## Crystals of space group Pmm2 that contain tin, calculated density and mean nearest-neighbour distance

Calculations with PBEsol in VASP were carried out for 18 crystals of space group Pmm2 that contain tin. The table lists the resulting density and mean nearest-neighbour distance. The mean atomic mass was not a result of the calculations. It followed from the chemical formula. These calculations did not establish whether every crystal listed could be made. Some of them existed only on paper.

| crystal | mean atomic mass (u) | density (g/cm³) | mean nearest-neighbour distance (Å) |
|---|---|---|---|
| LiAlSn2O6 | 36.73 | 5.0 | 1.95 |
| SnGeSiC | 57.86 | 5.4 | 2.10 |
| WMoSn2S8 | 64.47 | 5.5 | 2.43 |
| Ge3SnTeSe2S | 81.78 | 5.7 | 2.70 |
| Sn2SeS | 87.11 | 5.7 | 2.85 |
| VSn2SbO6 | 50.61 | 5.9 | 1.98 |
| Zn3SnTeSe2S | 79.06 | 6.3 | 2.64 |
| PbSnS2 | 97.51 | 6.5 | 2.84 |
| MoGeSnC | 74.83 | 6.6 | 2.16 |
| ScTaSn2O6 | 55.93 | 6.8 | 2.03 |
| TiTaSn2O6 | 56.22 | 7.3 | 2.03 |
| SiGeSnPb2C3 | 83.73 | 7.7 | 2.14 |
| Lu4CoSn8 | 131.42 | 9.4 | 2.86 |
| NiAg2Sn | 98.29 | 10.1 | 2.76 |
| Ag5PdSn2 | 110.40 | 10.4 | 2.85 |
| HfAg5Sn2 | 119.41 | 10.6 | 2.92 |
| Au2SnBi2Sb | 175.39 | 10.9 | 2.94 |
| NiCuAuSn | 109.48 | 12.1 | 2.63 |

Crystals with a higher density generally had a higher mean atomic mass as well. TiTaSn2O6 and Sn2SeS went against this trend. TiTaSn2O6 had the higher density of the two (7.3 g/cm³ against 5.7 g/cm³), yet its mean atomic mass was lower: 56.22 u against 87.11 u. Volumes per atom were 25.19 Å³ for Sn2SeS and 12.75 Å³ for TiTaSn2O6. Because density is mean atomic mass divided by volume per atom, this extra room made Sn2SeS the less dense crystal despite its heavier atoms. The tendency also failed for ScTaSn2O6 compared with Ge3SnTeSe2S. The density was higher for ScTaSn2O6, at 6.8 g/cm³ against 5.7 g/cm³ for Ge3SnTeSe2S, and yet the mean atomic mass of ScTaSn2O6, at 55.93 u, was lower than the 81.78 u of Ge3SnTeSe2S. The density ranking was explained by volume. Ge3SnTeSe2S had heavier atoms than ScTaSn2O6 but each occupied more space (23.68 Å³ against 13.59 Å³), and density is mean atomic mass over volume per atom. The upper end of the density range was 12.1 g/cm³, for NiCuAuSn. The lower end was 5.0 g/cm³, for LiAlSn2O6. Averaged over the 3 crystals that contain silver, the density was 10.4 g/cm³. For the rest it was 7.1 g/cm³.